# Distance to the site's neighbours and change in volume per atom across indium-doped crystals

The table lists distance to the site's neighbours and change in volume per atom for 15 indium-doped crystals, all computed with PBEsol in GPAW 26.7.0.

```
crystal      crystal structure                      defect  mean distance to neighbours (Å)  change in volume (%)
ZrHfO4                  P2_1/m  In-doped, cell of 24 atoms                             2.22                  1.25
Si4Ge3Sn2C3               P3m1  In-doped, cell of 36 atoms                             2.27                 -0.41
Cu2ZnSnS4                I-42m  In-doped, cell of 32 atoms                             2.46                 -0.11
Si7Ge5                      Cm  In-doped, cell of 24 atoms                             2.52                  1.86
Si7Ge4Sn                    Cm  In-doped, cell of 36 atoms                             2.53                  1.15
Ga2HgS4                    I-4  In-doped, cell of 35 atoms                             2.54                  1.36
Si3Ge5                    P3m1  In-doped, cell of 32 atoms                             2.55                  1.26
SiGe5Sn2                  P3m1  In-doped, cell of 32 atoms                             2.57                 -0.24
Al2CdS4                 spinel  In-doped, cell of 28 atoms                             2.59                  2.11
Si2GeSn                   Pmm2  In-doped, cell of 32 atoms                             2.59                  1.67
MgCdTeS                    R3m  In-doped, cell of 28 atoms                             2.69                  1.24
Mo5SiB2                 I4/mcm  In-doped, cell of 32 atoms                             2.70                  2.17
RuGe                     P2_13  In-doped, cell of 32 atoms                             2.84                  1.80
Li3Pb                    Fm-3m  In-doped, cell of 32 atoms                             2.89                 -0.17
Ge2TeS                      Cm  In-doped, cell of 36 atoms                             2.92                 -0.17
```

In-doped Mo5SiB2 has the largest change in volume per atom (2.17 %), In-doped Si4Ge3Sn2C3 the smallest (-0.41 %). In this set, the distance to the site's neighbours shows no clear trend with the change in volume per atom. With almost equal change in volume per atom (1.25 % and 1.24 %), In-doped ZrHfO4 and In-doped MgCdTeS still differ clearly in distance to the site's neighbours (2.22 Å and 2.69 Å). Averaged over the 5 crystals that contain tin, the change in volume per atom is 0.41 %, against 1.27 % for the rest.